**Table of minimum optical phonon frequency and mean nearest-neighbour distance for crystals that contain lead**

This table lists minimum optical phonon frequency and mean nearest-neighbour distance for 16 crystals that contain lead. All values were calculated with PBEsol in VASP 6.6.1.

| crystal | min. optical phonon at Γ (cm⁻¹) | mean nearest-neighbour distance (Å) |
|---|---|---|
| Si2PbC3 (P3m1) | 103 | 1.93 |
| PbTiO3 (P4mm) | 89 | 2.00 |
| Si3Pb (Fmm2) | 72 | 2.43 |
| MgSnPbSe3 (P3m1) | 56 | 2.88 |
| BaMg2Pb (P4/mmm) | 54 | 3.31 |
| Pb3Te2S (P-3m1) | 42 | 3.10 |
| Ga2PbH2 (P-3m1) | 31 | 1.87 |
| SnPbTe2 (P4/mmm) | 19 | 3.18 |
| HgPbTe2 (P4/mmm) | 15 | 3.11 |
| CaSn2PbO6 (Pmm2) | -29 | 2.11 |
| Pb3TeSeS (I4mm) | -45 | 2.94 |
| Ba2SrPbO (P4/mmm) | -52 | 2.88 |
| PbSnS2 (Pmm2) | -80 | 2.84 |
| LaAlPb (I4_1md) | -83 | 2.91 |
| SrHf2PbO6 (P4/mmm) | -91 | 2.22 |
| SrPbO2 (Pma2) | -116 | 2.34 |

Knowing the minimum optical phonon frequency of a crystal here says little about its mean nearest-neighbour distance. The mean nearest-neighbour distance ranges from 1.87 Å for Ga2PbH2 to 3.31 Å for BaMg2Pb. Phonon frequencies below zero in this table are imaginary frequencies written as negative numbers. Such a frequency shows that the structure is not stable as given.